Table of basal-plane product of resistivity and mean free path and bulk modulus for crystals that contain indium

Below are 18 crystals that contain indium with their basal-plane product of resistivity and mean free path and bulk modulus. All values are calculated, with PBEsol in the unnamed plane-wave code.

```
crystal,basal-plane product of resistivity and mean free path (×10⁻¹⁶ Ω m²),bulk modulus (GPa)
InAu5 (R32),10.52,152
InAuPd2Sn2 (P-3m1),10.05,83
Zr2TiIn (P4/mmm),10.59,103
InAu2Pd (P3m1),10.21,135
In2Pd (P4/mmm),10.87,81
Zn3In2 (R-3m),9.63,51
InCu2Au (P-3m1),7.93,116
InPd5 (R32),9.00,183
SrMg2AlIn (I4mm),14.34,40
In3Ir2 (P-3m1),8.89,151
Ti2In (P6_3/mmc),16.81,116
In5Sn (R32),7.82,45
In2CuAu (P-3m1),8.39,88
ZrInN2 (P4/mmm),9.67,201
In4NiAu (P4/mmm),10.29,85
InAuPdGe (P3m1),9.54,107
In2Ni (I4/mcm),9.61,91
InBP2 (R-3m),8.12,82
```

Sorting the crystals by bulk modulus does not bring their basal-plane product of resistivity and mean free path into any recognisable order. In this table the largest basal-plane product of resistivity and mean free path belongs to Ti2In, with 16.81 ×10⁻¹⁶ Ω m², and the smallest basal-plane product of resistivity and mean free path to In5Sn, with 7.82 ×10⁻¹⁶ Ω m². I cannot tell from these calculations whether every crystal listed here can be made. Some are known only on paper.